Band gaps of crystals of space group Pmm2

For this table we took 11 crystals of space group Pmm2 and ran mBJ calculations in VASP 6.6.1 to get their band gaps. Before any of this, the crystal structures had been relaxed with PBEsol. Unlike the other columns, the mean atomic mass needed no calculation, since the formula fixed it.

| crystal | mean atomic mass (u) | band gap (eV) |
|---|---|---|
| BaZr2PbO6 | 62.30 | 4.3 |
| AlGaSbAs | 73.35 | 0.9 |
| ZrHfPb2O6 | 78.01 | 3.3 |
| HfSi2GeO8 | 36.27 | 4.6 |
| Cd4TeSe2S | 95.91 | 1.7 |
| Mg4TeSe2S | 51.85 | 3.0 |
| AlInSbAs | 84.62 | 0.8 |
| GeSn3O8 | 46.40 | 2.5 |
| HfPbSO2 | 89.95 | 2.2 |
| Sr2ZrTiO6 | 41.03 | 3.4 |
| AlGaSbP | 62.36 | 1.0 |

The largest band gap in the table belonged to HfSi2GeO8 (4.6 eV), and the smallest band gap belonged to AlInSbAs (0.8 eV). There was a rough trend the other way round: a larger band gap tended to come with a lower mean atomic mass. An exception we marked was HfPbSO2. Its band gap of 2.2 eV was larger than the 0.9 eV of AlGaSbAs, but its mean atomic mass of 89.95 u came out higher than the 73.35 u of AlGaSbAs. Averaged over the 3 crystals that contain antimony, the band gap came to 0.9 eV, and over the rest to 3.1 eV.

Whether each of these crystals can be made was not something these calculations could answer, and some of them exist only on paper.